### Computed lattice parameter a and density of states near the Fermi level across crystals of space group Fm-3m that contain sulfur

For 13 crystals of space group Fm-3m that contain sulfur I computed the lattice parameter a and density of states near the Fermi level with PBEsol in VASP, and the results are collected in the table below.

```
crystal     a (Å)  DOS within 0.2 eV of the Fermi level (states/eV per atom)
NaSr2TaS6  9.7907                                                       0.78
La2VMnS6   9.1533                                                       0.64
La2TiMnS6  9.1852                                                       0.43
La2TiPtS6  9.3623                                                       0.41
La2TiGaS6  9.3427                                                       0.54
LaMgNi2S6  8.9101                                                       0.65
NaSr2NbS6  9.7799                                                       0.79
La2AlFeS6  9.1104                                                       0.53
BaLaNi2S6  9.0501                                                       0.68
Sr2FeMoS6  9.3136                                                       0.73
Ba2NiMoS6  9.3819                                                       0.65
SrLaNi2S6  8.9978                                                       0.66
La2TiCuS6  9.2372                                                       0.29
```

Looking at the lattice parameter a, the extremes are NaSr2TaS6 at 9.7907 Å and LaMgNi2S6 at 8.9101 Å. There is no obvious connection between the density of states near the Fermi level and the lattice parameter a across these crystals. Averaged over the 9 entries that contain lanthanum, the lattice parameter a is 9.1499 Å, while the remaining crystals average 9.5665 Å.